### Results for crystals of space group P4/mmm that contain nitrogen: formation energy, volume per atom and lattice parameter c

Listed below are 8 crystals of space group P4/mmm that contain nitrogen with their formation energy, volume per atom and lattice parameter c. All values were computed with PET-MAD-S 1.6+D3(BJ) using UPET.

\begin{tabular}{lrrr}
\hline
crystal & formation energy (eV/atom) & volume per atom (Å³) & c (Å) \\
\hline
GaAlN2 & -0.90 & 8.7 & 4.11 \\
ScAlN2 & -1.75 & 9.8 & 4.30 \\
InAlN2 & -0.50 & 10.5 & 4.37 \\
YAlN2 & -1.31 & 11.9 & 4.56 \\
RbN3 & -0.26 & 19.1 & 5.61 \\
SrCa2PN & -1.19 & 22.0 & 4.99 \\
SrCa2AsN & -1.27 & 22.6 & 5.03 \\
SrCa2SbN & -1.29 & 24.1 & 5.11 \\
\hline
\end{tabular}

No crystal in the table exceeds the lattice parameter c of RbN3, which is 5.61 Å. None falls below that of GaAlN2, which is 4.11 Å. The lattice parameter c and the volume per atom broadly increase together across the table. An exception is RbN3. With a larger lattice parameter c than SrCa2AsN (5.61 Å and 5.03 Å), it has the smaller volume per atom (19.1 Å³ and 22.6 Å³). Averaged over the 4 crystals that contain aluminium, the lattice parameter c is 4.33 Å. The remaining crystals average 5.19 Å.